For this report I calculated the estimated Vickers hardness, maximum zone-centre phonon frequency without LO shift, Debye temperature and longitudinal speed of sound of 7 crystals that contain arsenic, using rev-vdW-DF2 in CP2K, and the results are gathered in the table below.

```
crystal             estimated Vickers hardness (GPa)  max. phonon at Γ, no LO shift (cm⁻¹)  elastic Debye temperature (K)  longitudinal speed of sound (km/s)
BAs (zinc blende)                                 19                                677.82                         668.92                                 7.6
B3AsP2 (Imm2)                                     23                                791.03                         885.98                                 9.6
InAs (zinc blende)                                 4                                202.71                         226.07                                 3.9
GaAs (zinc blende)                                 6                                241.29                         314.70                                 4.7
AlAs (zinc blende)                                 6                                349.79                         386.15                                 5.8
Al3SbAs2 (Imm2)                                    5                                344.60                         345.05                                 5.3
Al3AsP2 (I-4m2)                                    7                                432.31                         475.48                                 7.0
```

Of the crystals in the table, B3AsP2 has the highest maximum zone-centre phonon frequency without LO shift (791.03 cm⁻¹) and InAs has the lowest maximum zone-centre phonon frequency without LO shift (202.71 cm⁻¹). If the table is arranged by maximum zone-centre phonon frequency without LO shift, it is also arranged by longitudinal speed of sound, since the two orders match completely. Along BAs 677.82 cm⁻¹, AlAs 349.79 cm⁻¹, GaAs 241.29 cm⁻¹, InAs 202.71 cm⁻¹ the maximum zone-centre phonon frequency without LO shift drops with each step down the group.